19 crystals that contain platinum listed. Their densities of states near the Fermi level were calculated with r2SCAN, run in the unnamed code. Crystal structures: relaxed with PBEsol first. The values here were calculated on those. Mean atomic mass here is a formula value, not an output of the runs.

\begin{tabular}{lrr}
\hline
crystal & mean atomic mass (u) & DOS within 0.2 eV of the Fermi level (states/eV per atom) \\
\hline
Mn3Au2PtSb3 (P3m1) & 124.35 & 0.15 \\
Al6NiPt3 (P3m1) & 80.58 & 0.18 \\
Pt2SiGe (Pmc2\_1) & 122.72 & 0.22 \\
Al2CuPt (P4/mmm) & 78.15 & 0.23 \\
Pt4SiGe (C2/m) & 146.84 & 0.24 \\
Ni2PtRuGe4 (Pm) & 88.01 & 0.27 \\
HfPtSi2 (Pmn2\_1) & 107.44 & 0.27 \\
Co3PtSi4 (Amm2) & 60.53 & 0.30 \\
Cu5Pt (C2/m) & 85.47 & 0.30 \\
AlNiPt (I4mm) & 93.58 & 0.42 \\
Pd3PtTe4 (P-3m1) & 128.09 & 0.46 \\
PtTe (WC type) & 161.34 & 0.57 \\
LaZnGaPt (R3m) & 117.27 & 0.58 \\
TiNi2Pt2Mo (Cm) & 108.56 & 0.63 \\
Fe6CuPt (P4/mmm) & 74.21 & 0.85 \\
CoPt2Rh (C2/m) & 138.00 & 0.92 \\
Fe3Pt (Cu3Au type) & 90.65 & 0.95 \\
Ni7Pt (C2/m) & 75.74 & 1.08 \\
CoNi6Pt (Pmm2) & 75.77 & 1.28 \\
\hline
\end{tabular}

No clear link between density of states near the Fermi level and mean atomic mass in this table.

A calculation like this does not prove a crystal can be made. Some entries here are paper crystals only.